## Calculated formation energy and band gap of crystals that contain selenium

Below are 11 crystals that contain selenium with their formation energy and band gap, as calculated in Quantum ESPRESSO with LDA. The mean atomic mass is not a calculated result. It follows directly from the formula.

| crystal | structure | formation energy (eV/atom) | mean atomic mass (u) | band gap (eV) |
|---|---|---|---|---|
| Ge2SeS | P4/mmm | −0.2789 | 64 | 0.000 |
| Li2TaSe2 | P-4m2 | −0.4836 | 71 | 0.000 |
| RbLi2PbSe4 | I4mm | −0.8222 | 78 | 0.000 |
| Sn5SeS4 | I4/mmm | −0.5060 | 80 | 0.000 |
| ZnSnSe2 | P-4m2 | −0.2816 | 86 | 0.000 |
| PdSe2 | Pa-3 | −0.3028 | 88 | 0.000 |
| TaSeN | P2_1/c | −0.9786 | 91 | 0.000 |
| MoTeSe | P-3m1 | −0.4566 | 101 | 0.224 |
| CdPbSe2 | P3m1 | −0.3585 | 119 | 0.700 |
| Te5Se | P1 | −0.0011 | 119 | 0.000 |
| CdHg2Se3 | C222 | −0.2915 | 125 | 0.000 |

In terms of formation energy, TaSeN sits at the low end with −0.9786 eV/atom and Te5Se at the high end with −0.0011 eV/atom. Sorting by mean atomic mass does not bring the formation energy into any recognisable order.